# Crystals that contain phosphorus: Young's modulus, volume per atom and bulk modulus

For 13 crystals that contain phosphorus, the Young's modulus, volume per atom and bulk modulus below were computed with PET-OMat-S+D3(BJ) using UPET.

| crystal | Young's modulus (GPa) | volume per atom (Å³) | bulk modulus (GPa) |
|---|---|---|---|
| AlGa2In2P5 (C222) | 100.2 | 22.22 | 75.32 |
| Al2GaSbP2 (P3m1) | 84.2 | 22.90 | 68.10 |
| Cd2GeSnAsP3 (P1) | 78.2 | 24.43 | 63.20 |
| Al3In3Bi3AsP2 (Cm) | 63.3 | 29.19 | 49.69 |
| TaNb2PO10 (P-4) | 102.9 | 12.95 | 48.66 |
| In2SbP (Pmn2_1) | 65.4 | 29.93 | 49.84 |
| Al2AsP (Cm) | 108.5 | 21.45 | 81.32 |
| AlInBiP (R3m) | 65.3 | 28.66 | 50.67 |
| Al5As2P3 (R3m) | 111.5 | 21.22 | 82.03 |
| GaInP2 (P3m1) | 94.7 | 22.85 | 70.62 |
| Al3Tl3SbAs2P3 (P31m) | 71.7 | 25.95 | 58.36 |
| Al4GaInP6 (P3m1) | 110.5 | 21.05 | 81.92 |
| AlB2AsP2 (Imm2) | 194.6 | 14.75 | 118.11 |

Of all entries, In2SbP has the largest volume per atom, at 29.93 Å³, while TaNb2PO10 has the smallest, at 12.95 Å³. Where the volume per atom is larger, the Young's modulus tends to be lower. The trend fails for Al5As2P3 against TaNb2PO10. With the larger volume per atom (21.22 Å³ against 12.95 Å³), Al5As2P3 has the higher Young's modulus (111.5 GPa against 102.9 GPa). These calculations do not show whether all of these crystals can be made. Some exist only on paper.